# Computed effective electron mass, effective hole mass and band gap of crystals that contain oxygen

For 15 crystals that contain oxygen, the effective electron mass, effective hole mass and band gap were calculated with GLLB-SC, using GPAW, and are given in the following table. Before these calculations, the structures were relaxed with r2SCAN. No calculation enters the mean atomic mass, which is given by the formula of each crystal.

```json
[
  {"crystal": "HfSnSO2 (P4/mmm)", "mean atomic mass (u)": 72.3, "electron mass (mₑ)": 0.168, "hole mass (mₑ)": 0.157, "band gap (eV)": 1.445},
  {"crystal": "ZrSO (P4/nmm)", "mean atomic mass (u)": 46.4, "electron mass (mₑ)": 0.420, "hole mass (mₑ)": 0.541, "band gap (eV)": 1.840},
  {"crystal": "In2Sn2O7 (Fd-3m)", "mean atomic mass (u)": 52.6, "electron mass (mₑ)": 0.227, "hole mass (mₑ)": 0.834, "band gap (eV)": 2.125},
  {"crystal": "SnO2 (P4_2/nmc)", "mean atomic mass (u)": 50.2, "electron mass (mₑ)": 0.221, "hole mass (mₑ)": 1.399, "band gap (eV)": 2.915},
  {"crystal": "MgZn3O4 (Pm)", "mean atomic mass (u)": 35.6, "electron mass (mₑ)": 0.298, "hole mass (mₑ)": 0.937, "band gap (eV)": 2.976},
  {"crystal": "CaZn3O4 (I-42m)", "mean atomic mass (u)": 37.5, "electron mass (mₑ)": 0.338, "hole mass (mₑ)": 1.486, "band gap (eV)": 3.456},
  {"crystal": "Na2Zn2O3 (P4_32_12)", "mean atomic mass (u)": 32.1, "electron mass (mₑ)": 0.363, "hole mass (mₑ)": 1.267, "band gap (eV)": 3.530},
  {"crystal": "HfTi2SiO8 (Pm)", "mean atomic mass (u)": 35.9, "electron mass (mₑ)": 1.532, "hole mass (mₑ)": 2.024, "band gap (eV)": 3.759},
  {"crystal": "Ba3MgNb2O9 (P-3m1)", "mean atomic mass (u)": 51.1, "electron mass (mₑ)": 0.928, "hole mass (mₑ)": 1.396, "band gap (eV)": 5.233},
  {"crystal": "Sr3Hf2SnO9 (P4/mmm)", "mean atomic mass (u)": 58.8, "electron mass (mₑ)": 0.498, "hole mass (mₑ)": 1.948, "band gap (eV)": 5.527},
  {"crystal": "TiSiO4 (P-3m1)", "mean atomic mass (u)": 23.3, "electron mass (mₑ)": 1.540, "hole mass (mₑ)": 1.597, "band gap (eV)": 5.620},
  {"crystal": "Mg2ZnO3 (P-3m1)", "mean atomic mass (u)": 27.0, "electron mass (mₑ)": 0.390, "hole mass (mₑ)": 1.237, "band gap (eV)": 5.652},
  {"crystal": "HfSiO4 (P-42_1m)", "mean atomic mass (u)": 45.1, "electron mass (mₑ)": 2.418, "hole mass (mₑ)": 2.744, "band gap (eV)": 6.116},
  {"crystal": "ZrHfO4 (I-4m2)", "mean atomic mass (u)": 55.6, "electron mass (mₑ)": 0.815, "hole mass (mₑ)": 1.312, "band gap (eV)": 7.236},
  {"crystal": "YAl3O6 (R3)", "mean atomic mass (u)": 26.6, "electron mass (mₑ)": 0.464, "hole mass (mₑ)": 1.289, "band gap (eV)": 8.604}
]
```

With respect to the effective electron mass, the extremes are HfSiO4 at 2.418 mₑ and HfSnSO2 at 0.168 mₑ. The band gap and the effective electron mass tend to rise together across the table. Of Mg2ZnO3 and HfTi2SiO8, it is Mg2ZnO3 that has the larger band gap (5.652 eV, against 3.759 eV for HfTi2SiO8). Its effective electron mass, however, is smaller: 0.390 mₑ against 1.532 mₑ. Although the band gap of Sr3Hf2SnO9 (5.527 eV) is close to that of TiSiO4 (5.620 eV), their effective electron mass differs markedly: 0.498 mₑ against 1.540 mₑ. Of the crystals listed, 3 contain silicon. Their mean effective electron mass is 1.830 mₑ, while that of the others is 0.427 mₑ.